## Calculated surface energy, work function and density of states near the Fermi level for films with (110) faces

Each row gives one of 8 films with (110) faces, with the surface energy, work function and density of states near the Fermi level calculated with PBE in CP2K.

| crystal | crystal structure | film | surface energy (J/m²) | work function (eV) | DOS within 0.2 eV of the Fermi level (states/eV per atom) |
|---|---|---|---|---|---|
| AlGaCoRu(110) | P4mm | 8.4 Å | 1.87 | 4.88 | 1.004 |
| Ta2W2Mo(110) | I4mm | 4.6 Å | 2.96 | 4.67 | 1.405 |
| Al4CuPt(110) | Cmme | 8.9 Å | 1.15 | 4.64 | 0.419 |
| In2AgSn(110) | P4/mmm | 4.7 Å | 0.40 | 4.28 | 0.589 |
| ZrHfC2(110) | P4/mmm | 9.4 Å | 1.79 | 4.15 | 0.172 |
| TiPd(110) | Pmma | 9.6 Å | 1.77 | 4.10 | 1.206 |
| HfC(110) | rock salt | 9.9 Å | 3.63 | 3.50 | 0.312 |
| Ti2N(110) | I4_1/amd | 5.9 Å | 2.71 | 2.94 | 1.014 |

The density of states near the Fermi level ranges from 0.172 states/eV per atom for ZrHfC2(110) to 1.405 states/eV per atom for Ta2W2Mo(110). Across these crystals, the density of states near the Fermi level gives no clear guide to the work function.